For 9 films with (100) faces, I give the density of states near the Fermi level, surface energy and mean nearest-neighbour distance below. These are calculated values, obtained with PBE as implemented in the unnamed plane-wave code.

```
crystal          crystal structure    film  DOS within 0.2 eV of the Fermi level (states/eV per atom)  surface energy (J/m²)  mean nearest-neighbour distance (Å)
IrO2(100)                   rutile   9.1 Å                                                       0.78                    1.9                               1.9626
CuAuSn4Bi4(100)                 C2   9.9 Å                                                       0.39                    0.3                               2.7490
CoMo2S4(100)                  C2/m  11.3 Å                                                       0.61                    2.3                               2.2799
HfSi(100)                     Pnma  13.8 Å                                                       0.48                    2.4                               2.5698
Ag3Sb(100)                    Pmmn   4.9 Å                                                       0.21                    0.5                               2.9611
Ta2AsP(100)                   Imm2   6.8 Å                                                       0.46                    2.3                               2.4957
WMoN2(100)                    Imm2   4.3 Å                                                       0.69                    1.9                               2.0901
ScNbB2(100)                 Pmn2_1   4.7 Å                                                       0.53                    2.5                               2.0520
ZrTi2O(100)                   Cmmm   7.0 Å                                                       1.26                    1.8                               2.1438
```

Where the mean nearest-neighbour distance is larger, the density of states near the Fermi level is usually lower. I note an exception in ZrTi2O(100) and ScNbB2(100). The mean nearest-neighbour distance is 2.1438 Å for ZrTi2O(100) and 2.0520 Å for ScNbB2(100), and the density of states near the Fermi level is 1.26 states/eV per atom and 0.53 states/eV per atom, so the density of states near the Fermi level of ZrTi2O(100) is higher.